## Calculated density of states near the Fermi level and Fermi velocity for crystals of space group P-3m1 that contain nitrogen

We calculated the density of states near the Fermi level and Fermi velocity of 7 crystals of space group P-3m1 that contain nitrogen with PBE+SOC, using FLEUR MaX-R8.1. The results are shown in the table below. The atomic positions and cell shapes come from an earlier relaxation with PBE. The mean atomic mass is not a result of the calculations. It follows directly from the chemical formula.

```json
[
  {"crystal": "WMoN2", "DOS within 0.2 eV of the Fermi level (states/eV per atom)": 0.45, "mean atomic mass (u)": 77.0, "mean Fermi velocity (×10⁵ m/s)": 7.0},
  {"crystal": "NbMoN2", "DOS within 0.2 eV of the Fermi level (states/eV per atom)": 0.40, "mean atomic mass (u)": 54.2, "mean Fermi velocity (×10⁵ m/s)": 5.8},
  {"crystal": "TaMoN2", "DOS within 0.2 eV of the Fermi level (states/eV per atom)": 0.40, "mean atomic mass (u)": 76.2, "mean Fermi velocity (×10⁵ m/s)": 5.7},
  {"crystal": "VMoN2", "DOS within 0.2 eV of the Fermi level (states/eV per atom)": 0.49, "mean atomic mass (u)": 43.7, "mean Fermi velocity (×10⁵ m/s)": 4.7},
  {"crystal": "RuMoN2", "DOS within 0.2 eV of the Fermi level (states/eV per atom)": 0.85, "mean atomic mass (u)": 56.3, "mean Fermi velocity (×10⁵ m/s)": 3.6},
  {"crystal": "TiMoN2", "DOS within 0.2 eV of the Fermi level (states/eV per atom)": 0.30, "mean atomic mass (u)": 43.0, "mean Fermi velocity (×10⁵ m/s)": 3.5},
  {"crystal": "ZrMoN2", "DOS within 0.2 eV of the Fermi level (states/eV per atom)": 0.33, "mean atomic mass (u)": 53.8, "mean Fermi velocity (×10⁵ m/s)": 3.4}
]
```

Of all the crystals in the table, WMoN2 has the highest Fermi velocity, at 7.0 ×10⁵ m/s, and ZrMoN2 has the lowest Fermi velocity, at 3.4 ×10⁵ m/s. Comparing any two crystals in the table, the one with the higher Fermi velocity will usually have the higher mean atomic mass too. This is a general pattern rather than a rule without exceptions. NbMoN2 does not follow this pattern. Its Fermi velocity of 5.8 ×10⁵ m/s is higher than the 5.7 ×10⁵ m/s of TaMoN2, yet its mean atomic mass, 54.2 u, is lower than that of TaMoN2 (76.2 u). Looking only at the Fermi velocity, we could hardly tell NbMoN2 (5.8 ×10⁵ m/s) from TaMoN2 (5.7 ×10⁵ m/s). Their mean atomic mass, however, is clearly different, with 54.2 u for NbMoN2 and 76.2 u for TaMoN2.